Calculated density, mean nearest-neighbour distance, formation energy and density of states near the Fermi level for crystals that contain chromium

The table lists density, mean nearest-neighbour distance, formation energy and density of states near the Fermi level for 15 crystals that contain chromium, all calculated with PBE in VASP 6.6.1. As is usual for PBE, the volumes were expected to be slightly larger than measured and the densities slightly lower.

| crystal | density (g/cm³) | mean nearest-neighbour distance (Å) | formation energy (eV/atom) | DOS within 0.2 eV of the Fermi level (states/eV per atom) |
|---|---|---|---|---|
| TiCrO4 (Cmmm) | 4.44 | 1.929 | -2.44 | 0.278 |
| CrSb (NiAs type) | 7.05 | 2.742 | 0.10 | 0.556 |
| CrB (Cmcm) | 6.25 | 1.966 | -0.52 | 0.691 |
| CrWMoC2 (R3m) | 10.75 | 2.063 | 0.03 | 0.624 |
| Nb4CrCN4 (R3m) | 7.76 | 2.165 | -0.82 | 0.427 |
| Cr3Co3Ge2 (P-6m2) | 8.51 | 2.513 | 0.00 | 1.175 |
| TiCrN (Cmmm) | 5.71 | 1.973 | -0.87 | 0.908 |
| MnCrS4 (Cmmm) | 3.73 | 2.305 | -0.39 | 0.654 |
| CrNi4 (I4/m) | 8.76 | 2.467 | -0.01 | 1.288 |
| Cr3In2Fe3 (P-6m2) | 8.06 | 2.451 | 0.28 | 0.726 |
| CrCu2SnS4 (I-42m) | 4.28 | 2.312 | -0.34 | 0.383 |
| CrMo2 (P-3m1) | 9.08 | 2.559 | 0.41 | 0.993 |
| Ta2CrWN2 (P4mm) | 14.56 | 2.145 | -0.75 | 0.283 |
| La2VCrO6 (P4/mmm) | 6.64 | 2.107 | -2.80 | 0.341 |
| Hf3CrC2N2 (P4mm) | 11.42 | 2.168 | -1.06 | 0.236 |

Where the mean nearest-neighbour distance was larger, the formation energy was mostly higher too. The comparison of MnCrS4 with CrWMoC2 ran the other way. With 2.305 Å against 2.063 Å, MnCrS4 had the larger mean nearest-neighbour distance, yet its formation energy of -0.39 eV/atom was lower than the 0.03 eV/atom of CrWMoC2. Hf3CrC2N2 and CrB were a further exception: Hf3CrC2N2 had the larger mean nearest-neighbour distance (2.168 Å against 1.966 Å), yet its formation energy was lower than that of CrB (-1.06 eV/atom against -0.52 eV/atom). The highest formation energy was found for CrMo2, at 0.41 eV/atom. The lowest formation energy was that of La2VCrO6, at -2.80 eV/atom.